The table lists the band gap and volume per atom of 10 crystals of space group R3m, calculated with revPBE in GPAW 26.7.0. We take the mean atomic mass from the formula. It is not a calculation result.

| crystal | mean atomic mass (u) | band gap (eV) | volume per atom (Å³) |
|---|---|---|---|
| Si6SnC | 37.4 | 0.00 | 19.39 |
| Si6SnPb | 61.8 | 0.00 | 24.70 |
| GaAlSb2 | 85.1 | 0.16 | 30.62 |
| InAlSb2 | 96.3 | 0.19 | 33.65 |
| Si6GeSn | 45.0 | 0.30 | 22.87 |
| MgSnSeS | 63.5 | 0.62 | 23.65 |
| MgPbTeSe | 109.5 | 0.63 | 28.78 |
| KNbS3 | 45.6 | 0.66 | 25.09 |
| InAlN2 | 42.5 | 0.73 | 13.45 |
| AlInAsP | 61.9 | 1.02 | 25.36 |

Across the table, the mean atomic mass and the band gap vary without a clear connection. The mean band gap is 0.10 eV over the 3 crystals that contain silicon and 0.57 eV over the others. Si6SnPb and AlInAsP have nearly the same mean atomic mass, 61.8 u and 61.9 u, but clearly different band gaps, 0.00 eV and 1.02 eV.